### Density of states near the Fermi level and density of states at the Fermi level in crystals that contain silicon

For 10 crystals that contain silicon I computed the density of states near the Fermi level and density of states at the Fermi level using PBE as implemented in FLEUR MaX-R8.1. The values are collected below. The geometries come from an earlier relaxation with PBEsol. I did not calculate the mean atomic mass. It comes from the chemical formula alone.

| crystal | mean atomic mass (u) | DOS within 0.2 eV of the Fermi level (states/eV per atom) | DOS at the Fermi level (states/eV per atom) |
|---|---|---|---|
| CoSi (rock salt) | 44 | 0.713 | 0.662 |
| HfSi2 (Fddd) | 78 | 0.298 | 0.300 |
| MoSi2 (I4/mmm) | 51 | 0.084 | 0.082 |
| Ti3NiSi4 (Pm) | 39 | 0.485 | 0.480 |
| TaSi2 (I4/mmm) | 79 | 0.274 | 0.280 |
| NbSiC2 (P6_3mc) | 36 | 0.418 | 0.414 |
| HfSi (Pnma) | 103 | 0.220 | 0.197 |
| CoNi2Si6 (Immm) | 38 | 0.147 | 0.143 |
| ZrCo2Si2 (I4/mmm) | 53 | 0.496 | 0.466 |
| PtSi (Pnma) | 112 | 0.222 | 0.218 |

Where the density of states at the Fermi level is higher, the density of states near the Fermi level tends to be higher too, with some exceptions. Compare Ti3NiSi4 with ZrCo2Si2: the first has the higher density of states at the Fermi level (0.480 states/eV per atom against 0.466 states/eV per atom) and still the lower density of states near the Fermi level (0.485 states/eV per atom against 0.496 states/eV per atom).